## Minimum optical phonon frequency, maximum zone-centre phonon frequency without LO shift and volume per atom of crystals of space group C2/c that contain oxygen

For 15 crystals of space group C2/c that contain oxygen, the minimum optical phonon frequency, maximum zone-centre phonon frequency without LO shift and volume per atom listed here come from calculations with MACE-MPA-0, carried out in MACE. The mean atomic mass does not come from the calculations at all but simply from the composition in the formula.

```
crystal    mean atomic mass (u)  min. optical phonon at Γ (cm⁻¹)  max. phonon at Γ, no LO shift (cm⁻¹)  volume per atom (Å³)
RbBiO2                     81.6                            51.46                                   520                 23.28
CaAg2O2                    57.6                            40.14                                   494                 18.89
CuAg2O3                    54.5                            68.14                                   473                 13.55
LiBiO3                     52.8                           −44.72                                   574                 14.05
Sr2ScTaO6                  49.7                           −67.15                                   790                 13.49
GeSnO3                     47.9                            42.76                                   823                 15.53
Cu2GeO2                    46.3                            39.57                                   528                 13.34
Zn3Sb2O8                   43.7                            34.25                                   745                 15.44
Na2TaNbO6                  41.6                            24.19                                   724                 14.10
TaNbH2O6                   37.2                            33.37                                  2967                 13.21
HfSi2O6                    36.7                            97.64                                  1045                 12.96
ScGaO3                     32.5                            53.96                                   742                 13.07
Na2GeO2                    30.1                          −109.58                                   499                 17.14
FeH2SeO5                   24.1                            52.90                                  3163                 11.71
LiMgBO3                    15.0                          −107.93                                  1242                  9.48
```

In most cases, the crystals with the higher maximum zone-centre phonon frequency without LO shift turn out to be the ones with the smaller volume per atom. The comparison between GeSnO3 and Cu2GeO2 breaks the pattern. The maximum zone-centre phonon frequency without LO shift is 823 cm⁻¹ for GeSnO3 and 528 cm⁻¹ for Cu2GeO2, but the volume per atom of GeSnO3, 15.53 Å³, is larger than the 13.34 Å³ found for Cu2GeO2. With a maximum zone-centre phonon frequency without LO shift of 520 cm⁻¹ for RbBiO2 and 528 cm⁻¹ for Cu2GeO2, the two crystals are nearly matched, but their volume per atom is not, at 23.28 Å³ and 13.34 Å³. At one end of the range stands FeH2SeO5, whose maximum zone-centre phonon frequency without LO shift of 3163 cm⁻¹ is the highest here. At the other end is CuAg2O3, with 473 cm⁻¹.

In the table of phonon frequencies, a negative entry is the usual way of writing an imaginary frequency, and its presence tells us that the structure is not stable in this form.